Calculations with r2SCAN in the unnamed plane-wave code were made for 8 films with (110) faces, and the work function, mean nearest-neighbour distance and density of states near the Fermi level obtained from them are listed below.

| crystal | crystal structure | film | work function (eV) | mean nearest-neighbour distance (Å) | DOS within 0.2 eV of the Fermi level (states/eV per atom) |
|---|---|---|---|---|---|
| Al2CoIr(110) | – | 8 Å, Al at the surface | 5.02 | 2.48 | 0.550 |
| TiSiGe(110) | Fdd2 | 4.2 Å | 4.51 | 2.48 | 0.644 |
| Ti2AlGa(110) | Pmmm | 4.6 Å | 4.35 | 2.75 | 1.398 |
| TiVC2(110) | P4/mmm | 12.6 Å | 4.11 | 2.06 | 0.362 |
| Zr4AgAu(110) | P4/mmm | 9.2 Å | 3.77 | 2.91 | 1.343 |
| Sc2Ta2GaAs(110) | F222 | 11.4 Å | 3.61 | 2.71 | 0.508 |
| Li(110) | bcc | 4.9 Å | 3.37 | 2.87 | 0.471 |
| Th(110) | fcc | 5.3 Å | 3.01 | 3.44 | 1.835 |

Crystals with a larger mean nearest-neighbour distance tended to have a smaller work function. One exception was Al2CoIr(110): its mean nearest-neighbour distance was larger than that of TiVC2(110) (2.48 Å against 2.06 Å), yet its work function, 5.02 eV, was larger than the 4.11 eV of TiVC2(110). Of all the crystals listed, Th(110) had the largest mean nearest-neighbour distance and TiVC2(110) the smallest.